## Shear modulus, mean nearest-neighbour distance and minimum optical phonon frequency of crystals that contain selenium

Calculated shear modulus, mean nearest-neighbour distance and minimum optical phonon frequency for 15 crystals that contain selenium. Method: MACE-MPA-0. Code: MACE.

```
crystal               shear modulus (GPa)  mean nearest-neighbour distance (Å)  min. optical phonon at Γ (cm⁻¹)
W2SeO9 (Cmmm)                          93                                 1.88                             -264
Ta4FeTe4Se4 (F-43m)                    28                                 2.57                               56
Li2Se (antifluorite)                   27                                 2.62                              274
Zn5HgSe3S3 (P3m1)                      26                                 2.43                               27
ZnAlGaSe4 (I-4)                        24                                 2.44                               75
Zn4TeSeS2 (Pmm2)                       24                                 2.45                               44
MgZn2Se3 (Imm2)                        22                                 2.51                               62
Lu2Se2S (P-6m2)                        21                                 2.73                               21
Zn3CdTe2Se2 (Pm)                       19                                 2.57                               39
Cr4InAuSe8 (F-43m)                     18                                 2.56                               48
RbOs2Se6 (Fd-3m)                       16                                 2.61                              -62
BaCa2PbSe (P4/mmm)                     14                                 3.08                              -77
La2Se2S (P-6m2)                        13                                 2.92                              -65
Cd6TeSe3S2 (P3m1)                      13                                 2.66                               20
Cd2TeSe (P3m1)                         13                                 2.75                               31
```

As mean nearest-neighbour distance goes up, shear modulus mostly goes down. A few rows do not fit. Not all pairs follow. For Li2Se, mean nearest-neighbour distance is 2.62 Å and shear modulus is 27 GPa. For MgZn2Se3, mean nearest-neighbour distance is 2.51 Å and shear modulus is 22 GPa. So the larger mean nearest-neighbour distance comes with the higher shear modulus here. In the phonon table, a negative frequency stands for an imaginary one. Such a mode means the structure is unstable as given.